The outward shift of the neighbours and maximum shift of a host atom of 10 point defects in crystals that contain aluminium were calculated with PET-OMAD-S in UPET, and the results are collected in the following table.

| crystal | crystal structure | defect | mean outward shift of neighbours (Å) | max. shift of a host atom (Å) |
|---|---|---|---|---|
| Ti3NbAl2C2 | P3m1 | Al-on-C antisite (next to 3 Nb and 3 Ti), cell of 32 atoms | 0.210 | 0.29 |
| GaAlAs2 | Cm | As-on-Ga antisite (site 3 of 3), cell of 24 atoms | 0.095 | 0.14 |
| Zr2Al3Au | R-3m | Al-on-Au antisite, cell of 48 atoms | 0.028 | 0.03 |
| Ti4Al2CN | P-3m1 | Al vacancy, cell of 31 atoms | -0.004 | 0.04 |
| Al4CuRu | P4/mmm | Cu-on-Al antisite, cell of 24 atoms | -0.115 | 0.36 |
| AlGa2InO6 | R3 | Al-on-In antisite, cell of 40 atoms | -0.166 | 0.22 |
| AlInO3 | R32 | Al-on-In antisite, cell of 40 atoms | -0.172 | 0.24 |
| Al3AsP2 | Imm2 | Al vacancy (next to 2 As and 2 P), cell of 29 atoms | -0.215 | 0.33 |
| Al3In3Sb4P2 | P3m1 | P vacancy (site 2 of 2), cell of 35 atoms | -0.308 | 0.72 |
| AlGaBi2 | P-4m2 | Ga vacancy, cell of 31 atoms | -0.432 | 0.43 |

Among these crystals, the Al-on-C antisite in Ti3NbAl2C2 has the largest outward shift of the neighbours (0.210 Å) and the Ga vacancy in AlGaBi2 the smallest outward shift of the neighbours (-0.432 Å). A larger outward shift of the neighbours is, for most entries, accompanied by a smaller maximum shift of a host atom.

The Al-on-C antisite in Ti3NbAl2C2 and the Al vacancy in Ti4Al2CN run counter to this tendency. With 0.210 Å, the Al-on-C antisite in Ti3NbAl2C2 has a larger outward shift of the neighbours than the Al vacancy in Ti4Al2CN with -0.004 Å, but a larger maximum shift of a host atom: 0.29 Å compared with 0.04 Å. The comparison of the Cu-on-Al antisite in Al4CuRu with the Al-on-In antisite in AlInO3 also departs from the trend. Although the outward shift of the neighbours of the Cu-on-Al antisite in Al4CuRu is larger (-0.115 Å compared with -0.172 Å), its maximum shift of a host atom of 0.36 Å is larger than the 0.24 Å found for the Al-on-In antisite in AlInO3.